### Values of electron affinity and band gap for a set of films that contain sulfur

Here we have 9 films that contain sulfur. For each one the table gives the electron affinity and band gap. These are calculated values, from LDA runs in GPAW. The crystal structures were relaxed beforehand, with HSE06.

```
crystal         crystal structure    film  electron affinity (eV)  band gap (eV)
CdHgS2(100)                Pna2_1   7.2 Å                     4.9            1.1
AgSbS(100)                   Pnma  18.5 Å                     4.7            0.2
Sc2TeS2(010)                 Immm  12.6 Å                     4.6            1.0
BeAg2SnS4(100)                I-4  14.1 Å                     4.2            1.3
ZnAlPS(11-20)                 R3m   9.6 Å                     4.2            1.8
Cu2SiS3(110)               Cmc2_1  16.3 Å                     4.0            1.4
Bi2SO2(001)                  Pnnm   7.6 Å                     3.4            1.6
MgS(11-20)               wurtzite   6.0 Å                     3.4            3.0
Ba2SrS3(100)                 Immm  11.0 Å                     2.4            1.6
```

Which crystal has the largest band gap? It is MgS(11-20), at 3.0 eV. The smallest belongs to AgSbS(100), at 0.2 eV. Now compare band gap and electron affinity. Crystals with a larger band gap mostly have a smaller electron affinity. This is a tendency, not a strict rule. The trend does not hold for every pair. Compare ZnAlPS(11-20) with Cu2SiS3(110). The band gap of ZnAlPS(11-20) is 1.8 eV, that of Cu2SiS3(110) is 1.4 eV. But the electron affinity of ZnAlPS(11-20) is larger, at 4.2 eV against 4.0 eV.